# Crystals that contain iodine: calculated effective electron mass, band gap and effective hole mass

The table lists the effective electron mass, band gap and effective hole mass of 9 crystals that contain iodine, calculated with PBEsol in VASP 6.6.1. Structural relaxation had been carried out with PBE before the present calculations. Mean atomic masses are obtained from the formula and are not results of the calculations.

| crystal | structure | electron mass (mₑ) | band gap (eV) | mean atomic mass (u) | hole mass (mₑ) |
|---|---|---|---|---|---|
| LiPbIO | C2/m | 0.486 | 2.34 | 89.3 | 2.74 |
| Na3AuI4 | R-3m | 0.278 | 1.34 | 96.7 | 0.94 |
| Na3ICl2 | P-3m1 | 0.361 | 2.84 | 44.5 | 0.76 |
| CsCdIF2 | Pmmm | 0.352 | 2.05 | 82.0 | 0.70 |
| Cs2Au2IBr5 | Fmm2 | 0.223 | 0.67 | 118.6 | 0.20 |
| Cs2GePbI6 | P4/m | 0.171 | 0.98 | 130.7 | 0.16 |
| Cs2RbPb3I9 | P-3m1 | 0.173 | 1.40 | 141.0 | 0.15 |
| Cs2SnPbI3Cl3 | Pmmm | 0.194 | 0.97 | 107.9 | 0.12 |
| Cs2SnPbI5Cl | Pmmm | 0.148 | 0.95 | 126.2 | 0.11 |

- Crystals with a larger effective electron mass tend to have a larger effective hole mass as well.
- Cs2SnPbI3Cl3 departs from this trend. Its effective electron mass is larger than that of Cs2GePbI6 (0.194 mₑ against 0.171 mₑ), yet its effective hole mass is smaller (0.12 mₑ against 0.16 mₑ).
- The effective electron mass is largest for LiPbIO (0.486 mₑ) and smallest for Cs2SnPbI5Cl (0.148 mₑ).
- Crystals that contain caesium, 6 in number, have a mean effective electron mass of 0.210 mₑ, whereas the others have one of 0.375 mₑ.